**Table of calculated outward shift of the neighbours, density of states near the Fermi level, maximum shift of a host atom and defect formation energy: palladium vacancies**

This table gives calculated values, not measured ones: the outward shift of the neighbours, density of states near the Fermi level, maximum shift of a host atom and defect formation energy of 6 palladium vacancies, obtained with PBE in the unnamed code.

| crystal | crystal structure | defect | mean outward shift of neighbours (Å) | DOS within 0.4 eV of the Fermi level (states/eV per atom) | max. shift of a host atom (Å) | defect formation energy (eV) |
|---|---|---|---|---|---|---|
| Hf2Pd | antifluorite | Pd vacancy, cell of 23 atoms | -0.11 | 1.351 | 0.11 | 2.59 |
| NiPdSi2 | P2_1/m | Pd vacancy, cell of 31 atoms | -0.09 | 0.329 | 0.23 | 2.18 |
| NiPd2PtSi4 | Pm | Pd vacancy (next to 2 Pd, 2 Pt and 6 Si), cell of 31 atoms | -0.08 | 0.298 | 0.25 | 2.04 |
| PdPtGe2 | Pmn2_1 | Pd vacancy, cell of 31 atoms | -0.08 | 0.316 | 0.22 | 1.26 |
| Pd2Rh | CdI2 type | Pd vacancy, cell of 26 atoms | -0.05 | 1.742 | 0.07 | 1.25 |
| BaPd2As2 | I4/mmm | Pd vacancy, cell of 24 atoms | 0.06 | 0.519 | 0.10 | 0.83 |

The Pd vacancy in NiPd2PtSi4 has the largest maximum shift of a host atom in the table, at 0.25 Å, and the Pd vacancy in Pd2Rh the smallest, at 0.07 Å. Crystals with a larger maximum shift of a host atom mostly have a lower density of states near the Fermi level. The Pd vacancy in Hf2Pd departs from this tendency: its maximum shift of a host atom is larger than that of the Pd vacancy in BaPd2As2 (0.11 Å against 0.10 Å), yet its density of states near the Fermi level is higher (1.351 states/eV per atom against 0.519 states/eV per atom). The defect energies refer to neutral defects, with atoms exchanged with the pure elements.